### Table of Young's modulus and mean nearest-neighbour distance for crystals that contain indium

This table gives Young's modulus and mean nearest-neighbour distance for 12 crystals that contain indium. Calculations done in the unnamed plane-wave code at the r2SCAN+D3(BJ) level.

```json
[
  {"crystal": "InSb (zinc blende)", "Young's modulus (GPa)": 58.8, "mean nearest-neighbour distance (Å)": 2.82},
  {"crystal": "AgInTe2 (I-42d)", "Young's modulus (GPa)": 37.8, "mean nearest-neighbour distance (Å)": 2.78},
  {"crystal": "GaInSb2 (P-4m2)", "Young's modulus (GPa)": 68.9, "mean nearest-neighbour distance (Å)": 2.70},
  {"crystal": "InAs (zinc blende)", "Young's modulus (GPa)": 75.0, "mean nearest-neighbour distance (Å)": 2.63},
  {"crystal": "GaInGe2Te6 (P312)", "Young's modulus (GPa)": 37.8, "mean nearest-neighbour distance (Å)": 2.61},
  {"crystal": "In4AsP3 (Cm)", "Young's modulus (GPa)": 85.2, "mean nearest-neighbour distance (Å)": 2.55},
  {"crystal": "AlInSbAs (P3m1)", "Young's modulus (GPa)": 76.8, "mean nearest-neighbour distance (Å)": 2.55},
  {"crystal": "InP (zinc blende)", "Young's modulus (GPa)": 88.8, "mean nearest-neighbour distance (Å)": 2.55},
  {"crystal": "InAgS2 (I-42d)", "Young's modulus (GPa)": 38.9, "mean nearest-neighbour distance (Å)": 2.49},
  {"crystal": "Al3In3SbAs3P2 (P31m)", "Young's modulus (GPa)": 90.0, "mean nearest-neighbour distance (Å)": 2.49},
  {"crystal": "YScInN3 (P3m1)", "Young's modulus (GPa)": 285.9, "mean nearest-neighbour distance (Å)": 2.31},
  {"crystal": "Al2Ga3InN6 (C2/m)", "Young's modulus (GPa)": 376.4, "mean nearest-neighbour distance (Å)": 2.04}
]
```

InP 88.8 GPa, InAs 75.0 GPa, InSb 58.8 GPa. Going down the group, Young's modulus decreases each time. As Young's modulus goes up, mean nearest-neighbour distance mostly goes down. A few rows do not fit. One case that does not fit: InAs against InAgS2. The Young's modulus of InAs is higher (75.0 GPa against 38.9 GPa). Its mean nearest-neighbour distance is larger (2.63 Å against 2.49 Å). The 3 crystals that contain aluminium average 181.1 GPa in Young's modulus. The others average 86.3 GPa.